# Calculated band gap, volume per atom and density of crystals that contain potassium

The following table summarises calculated band gap, volume per atom and density for 7 crystals that contain potassium, obtained with r2SCAN+rVV10 in VASP. The column for the mean atomic mass requires no calculation, as its values are determined by the chemical formula alone.

```
crystal	band gap (eV)	volume per atom (Å³)	density (g/cm³)	mean atomic mass (u)
KBr (CsCl type)	4.81	30.45	3.24	59.5
KI (rock salt)	4.58	42.99	3.21	83.0
KF (CsCl type)	7.85	15.68	3.08	29.0
KBr (rock salt)	5.05	35.04	2.82	59.5
K3SI (Pm-3m)	2.10	41.78	2.20	55.3
KF (P6_3/mmc)	5.84	22.55	2.14	29.0
KCl (rock salt)	5.81	30.35	2.04	37.3
```

On the whole, the volume per atom runs against the band gap, with crystals of larger band gap mostly showing a smaller volume per atom. A counterexample is provided by KI, whose band gap of 4.58 eV is larger than the 2.10 eV of K3SI, while its volume per atom of 42.99 Å³ is larger than that of K3SI, which is 41.78 Å³. The band gap ranges from 2.10 eV for K3SI to 7.85 eV for KF (CsCl type). A steady fall of the band gap is seen in KCl 5.81 eV, KBr (rock salt) 5.05 eV, KI 4.58 eV, a series whose members differ only in one element taken from successive rows of the same group.